# Computed values of work function, mean nearest-neighbour distance and density of states near the Fermi level for films with (100) faces

The table below lists the work function, mean nearest-neighbour distance and density of states near the Fermi level of 8 films with (100) faces, as calculated with PBEsol in VASP 6.6.1.

| crystal | crystal structure | film | work function (eV) | mean nearest-neighbour distance (Å) | DOS within 0.2 eV of the Fermi level (states/eV per atom) |
|---|---|---|---|---|---|
| Rb2SnPbTe4(100) | – | 7 Å, Rb at the surface | 1.700 | 3.0980 | 0.69 |
| InSb(100) | – | 12 Å, Sb at the surface | 4.417 | 3.0142 | 0.40 |
| Nb2Mo3(100) | C2/m | 19.4 Å | 3.738 | 2.6555 | 0.63 |
| NiCu6(100) | C2/m | 4.1 Å | 4.797 | 2.4315 | 0.47 |
| PdPtSi2(100) | Pmn2_1 | 8.8 Å | 4.931 | 2.3803 | 0.38 |
| NiSi(100) | Pmmn | 8.8 Å | 4.845 | 2.2985 | 0.40 |
| NiPdSi2(100) | Pmn2_1 | 10.2 Å | 4.773 | 2.2968 | 0.37 |
| Mg3ZnCu2O6(100) | – | 13 Å, Cu at the surface | 5.433 | 2.1049 | 0.41 |

The mean nearest-neighbour distance ranges from 2.1049 Å for Mg3ZnCu2O6(100) to 3.0980 Å for Rb2SnPbTe4(100). A tendency can be seen in the table: where the mean nearest-neighbour distance is larger, the work function is usually smaller. Exceptions do occur. For PdPtSi2(100), a mean nearest-neighbour distance of 2.3803 Å is found together with a work function of 4.931 eV, and for NiPdSi2(100), a mean nearest-neighbour distance of 2.2968 Å together with a work function of 4.773 eV. Thus PdPtSi2(100) has the larger mean nearest-neighbour distance, but its work function is larger.